Computed maximum zone-centre phonon frequency without LO shift, formation energy, bulk modulus and mean nearest-neighbour distance across crystals of space group Imm2

We ran PBE calculations in the unnamed code for 11 crystals of space group Imm2. The table gives the resulting maximum zone-centre phonon frequency without LO shift, formation energy, bulk modulus and mean nearest-neighbour distance for each of them.

```
crystal	max. phonon at Γ, no LO shift (cm⁻¹)	formation energy (eV/atom)	bulk modulus (GPa)	mean nearest-neighbour distance (Å)
SrZrGa2Ag2	189.5	-0.272	64.5	2.7720
GaIn4As5	230.4	-0.253	50.3	2.6034
GaIn2As2P	306.6	-0.265	55.4	2.5114
Al2GaAs3	346.6	-0.442	65.2	2.4813
AlIn2As2P	365.0	-0.323	58.2	2.5439
Ta2AsP	375.2	-0.743	189.3	2.5593
AlGa2P3	423.8	-0.499	78.8	2.3824
In5AsN4	515.2	0.149	98.2	2.2374
YScInN3	516.2	-1.039	166.7	2.3076
Al2GaAsN2	639.3	-0.642	124.5	2.0240
TaVN2	699.8	-1.115	325.5	2.1259
```

In5AsN4 stands out with the highest formation energy in the table (0.149 eV/atom), and TaVN2 has the lowest formation energy (-1.115 eV/atom). As a rule, though not without exceptions, a crystal with a higher formation energy in this table has a lower bulk modulus.

An exception to this trend shows up with In5AsN4 and AlIn2As2P. Although In5AsN4 has the higher formation energy of the two (0.149 eV/atom against -0.323 eV/atom), its bulk modulus is higher, at 98.2 GPa against 58.2 GPa. For the 7 entries that contain arsenic, the mean formation energy comes to -0.360 eV/atom, while the remaining crystals average -0.731 eV/atom.

The calculations cover every crystal listed, but they don't show whether each one can be made, and some exist only on paper so far.